**Calculated band gaps for crystals that contain nitrogen**

For 8 crystals that contain nitrogen, the table gives the band gaps calculated with HSE06@PBE in GPAW 26.7.0. The crystal structures had been relaxed with PBE before these calculations. No calculation is involved in the mean atomic mass, which is taken from the formula.

```
crystal               mean atomic mass (u)  band gap (eV)
TaNb3N4 (Pmm2)                       64.46            1.0
Ga2InN3 (Imm2)                       49.38            1.6
LiZnN (half-Heusler)                 28.78            1.7
HfGe2N4 (Pm)                         54.25            2.5
Al2GaInN4 (P-42m)                    36.82            2.9
Si2GeN4 (R3m)                        26.40            3.7
Al5InN6 (C2/m)                       27.81            4.6
MgZnSi2N4 (Pc)                       25.24            4.8
```

In most cases, the crystals whose mean atomic mass is higher have a smaller band gap. HfGe2N4 and Ga2InN3 go against this tendency. The mean atomic mass of HfGe2N4 is higher (54.25 u against 49.38 u), but its band gap is larger (2.5 eV against 1.6 eV). Of all entries, MgZnSi2N4 has the largest band gap, at 4.8 eV, and TaNb3N4 the smallest, at 1.0 eV.